### Density of states near the Fermi level, volume per atom and product of resistivity and mean free path of crystals of space group P6_3/mmc

The table below lists the density of states near the Fermi level, volume per atom and product of resistivity and mean free path of 9 crystals of space group P6_3/mmc, and every value in it was calculated with r2SCAN in the unnamed plane-wave code.

| crystal | DOS within 0.2 eV of the Fermi level (states/eV per atom) | volume per atom (Å³) | resistivity × mean free path (×10⁻¹⁶ Ω m²) |
|---|---|---|---|
| Pt | 1.65 | 15.3 | 4.646 |
| Ti2S | 0.69 | 16.1 | 27.411 |
| LiAuGe | 0.28 | 16.6 | 11.768 |
| TiGe | 0.27 | 21.4 | 54.525 |
| TaGe | 0.84 | 21.7 | 11.460 |
| SrRhAs | 0.91 | 23.1 | 9.642 |
| SrIrAs | 0.76 | 23.2 | 11.884 |
| SrPdAs | 0.65 | 23.7 | 16.276 |
| BaZnSi | 0.23 | 26.9 | 57.001 |

Reading down the column, we find that the product of resistivity and mean free path is largest for BaZnSi, at 57.001 ×10⁻¹⁶ Ω m², and smallest for Pt, at 4.646 ×10⁻¹⁶ Ω m². The density of states near the Fermi level and the product of resistivity and mean free path generally move in opposite directions here: where the density of states near the Fermi level is higher, the product of resistivity and mean free path is usually smaller. An exception can be found in Ti2S and LiAuGe. With 0.69 states/eV per atom, Ti2S has a higher density of states near the Fermi level than LiAuGe with 0.28 states/eV per atom, yet its product of resistivity and mean free path (27.411 ×10⁻¹⁶ Ω m²) is larger than the product of resistivity and mean free path of LiAuGe (11.768 ×10⁻¹⁶ Ω m²).